Gap between filled and empty levels and distance to the site's neighbours of point defects in crystals that contain oxygen, calculated

The table gives gap between filled and empty levels and distance to the site's neighbours of 17 point defects in crystals that contain oxygen. These are calculated values, obtained with r2SCAN+rVV10 in VASP.

| crystal | crystal structure | defect | gap between filled and empty levels (eV) | mean distance to neighbours (Å) |
|---|---|---|---|---|
| SrBi2O4 | C2/m | Se-doped, cell of 28 atoms | 2.734 | 2.5858 |
| CdH2O2 | P-3m1 | Ca-doped, cell of 45 atoms | 2.378 | 2.3308 |
| WMoO6 | Pm | N-doped, cell of 32 atoms | 1.269 | 1.9791 |
| PbO | P4/nmm | Ge-doped, cell of 32 atoms | 1.253 | 2.0412 |
| Bi2SeO5 | Aem2 | Ge-doped, cell of 32 atoms | 1.200 | 1.8228 |
| CuSiO3 | Pmma | Ag-doped, cell of 40 atoms | 1.117 | 2.0698 |
| La2SiO5 | P2_1/c | Sb-doped, cell of 32 atoms | 1.061 | 1.9576 |
| ZrO2 | P4_2/nmc | V-doped, cell of 24 atoms | 0.477 | 1.8586 |
| Bi2TeO2 | I4/mmm | 25% Sb | 0.153 | 2.1399 |
| MoO3 | Pnma | 25% Re | 0.000 | 1.8470 |
| CaO2 | C2/c | 25% Y | 0.000 | 2.3456 |
| BaZrO3 | cubic perovskite | In-doped, cell of 40 atoms | 0.000 | 2.1472 |
| CeO2 | fluorite | P-doped, cell of 24 atoms | 0.000 | 2.5385 |
| CsCuO | Cmcm | Pb-doped, cell of 36 atoms | 0.000 | 2.2572 |
| Mg3Zn5O8 | Pm | F-doped, cell of 32 atoms | 0.000 | 2.1603 |
| MgZnO2 | Cm | 25% La, −2% biaxial strain in the (10-10) plane | 0.000 | 2.2460 |
| SrZrO3 | Pnma | 25% Na | 0.000 | 2.7829 |

The gap between filled and empty levels does not follow the distance to the site's neighbours in any clear way in this set. With 1.8228 Å and 1.8470 Å, Ge-doped Bi2SeO5 and MoO3 with 25% Re match in distance to the site's neighbours. In gap between filled and empty levels they differ, at 1.200 eV and 0.000 eV.